The following table collects calculated surface energy and mean nearest-neighbour distance for 8 films with (110) faces. We obtain them with PET-OMat-S in UPET.

| crystal | crystal structure | film | surface energy (J/m²) | mean nearest-neighbour distance (Å) |
|---|---|---|---|---|
| FeW3(110) | Fm-3m | 8.7 Å | 2.7 | 2.5903 |
| Nb(110) | bcc | 14.0 Å | 2.0 | 2.8029 |
| AlFe(110) | CsCl type | 16.3 Å | 1.9 | 2.4754 |
| TiCo(110) | CsCl type | 12.5 Å | 1.7 | 2.5064 |
| AlNi(110) | CsCl type | 18.4 Å | 1.6 | 2.4781 |
| NiSi2(110) | fluorite | 7.7 Å | 1.1 | 2.3291 |
| CaTe(110) | rock salt | 8.9 Å | 0.6 | 3.0831 |
| Li3Sb(110) | Fm-3m | 9.3 Å | 0.5 | 2.7141 |

The smallest mean nearest-neighbour distance belongs to NiSi2(110) (2.3291 Å), the largest mean nearest-neighbour distance to CaTe(110) (3.0831 Å). In this table, the surface energy and the mean nearest-neighbour distance show no clear relation.